On the net spin moment per atom and volume per atom of crystals of space group Ama2

For 13 crystals of space group Ama2, the table gives the net spin moment per atom and volume per atom as calculated with PBE in VASP. The mean atomic mass is not a result of the calculations but follows directly from the formula.

```
crystal    net moment per atom (μB)  mean atomic mass (u)  volume per atom (Å³)
MgCoO2                         0.75                 28.81                  12.6
MgCuO2                         0.23                 29.96                  12.6
Mn2FeGe                        1.25                 59.59                  11.9
Zr2Mn3Si                       0.00                 62.56                  14.6
YCr2Ge                         0.00                 66.38                  16.8
Zr2Mn3Ge                       0.00                 69.98                  15.1
YCo3As3                        0.00                 70.07                  16.9
VFe2Sn                         0.96                 70.34                  14.5
VCu2Sn                         0.17                 74.19                  15.1
Cr3Al4Sn6                      0.00                 75.09                  19.8
MgMn2Ir                        1.88                 81.60                  15.1
LaMn2Rh                        0.00                 87.92                  18.5
HfMnZn                         0.16                 99.60                  15.2
```

- A nearly equal volume per atom, 14.6 Å³ for Zr2Mn3Si and 14.5 Å³ for VFe2Sn, does not mean a similar net spin moment per atom. The values are 0.00 μB and 0.96 μB.
- On the whole, a larger volume per atom goes with a smaller net spin moment per atom.
- MgMn2Ir and MgCuO2 depart from this pattern. The volume per atom is larger for MgMn2Ir (15.1 Å³) than for MgCuO2 (12.6 Å³), yet the net spin moment per atom of MgMn2Ir, at 1.88 μB, is larger than the 0.23 μB found for MgCuO2.
- The tendency also fails for HfMnZn and Zr2Mn3Si. Of the two, HfMnZn has the larger volume per atom, at 15.2 Å³ against 14.6 Å³, while its net spin moment per atom (0.16 μB) is larger than that of Zr2Mn3Si (0.00 μB).
- Averaged over the 3 crystals that contain magnesium, the net spin moment per atom is 0.95 μB. Over the remaining crystals it is 0.25 μB.